For 11 crystals that contain zinc, we calculated the Fermi velocity, volume per atom and density of states near the Fermi level with r2SCAN+rVV10, using VASP 6.6.1, and the results are collected in the table below. The mean atomic mass in the table is not a calculated result, but follows directly from the chemical formula.

```
crystal,structure,mean Fermi velocity (×10⁵ m/s),volume per atom (Å³),DOS within 0.2 eV of the Fermi level (states/eV per atom),mean atomic mass (u)
ZnNi3,Cu3Au type,3.40,10.95,0.695,60
TiZn3,Cu3Au type,3.78,14.47,0.739,61
ZnCu,Fd-3m,13.55,12.39,0.237,64
ZnCu,CsCl type,13.46,12.35,0.234,64
ZrZn3,Cu3Au type,4.56,16.26,0.612,72
Zn3Sb,Cu3Au type,12.71,18.04,0.306,79
ZnAg,Fd-3m,14.77,15.55,0.236,87
ZnCd,Fd-3m,15.96,18.19,0.330,89
ZrZnAg2,Heusler,6.05,17.44,0.342,93
ZnAu,CsCl type,15.26,15.46,0.227,131
ZnAu3,Cu3Au type,10.58,16.53,0.300,164
```

In general, the Fermi velocity is lower where the density of states near the Fermi level is higher, although the trend is not strict. The trend does not hold for ZnCd and ZnCu (CsCl type). Although the density of states near the Fermi level of ZnCd, 0.330 states/eV per atom, is higher than that of ZnCu (CsCl type), 0.234 states/eV per atom, its Fermi velocity is higher, at 15.96 ×10⁵ m/s against 13.46 ×10⁵ m/s. The highest density of states near the Fermi level in the table belongs to TiZn3 (0.739 states/eV per atom), and the lowest belongs to ZnAu (0.227 states/eV per atom).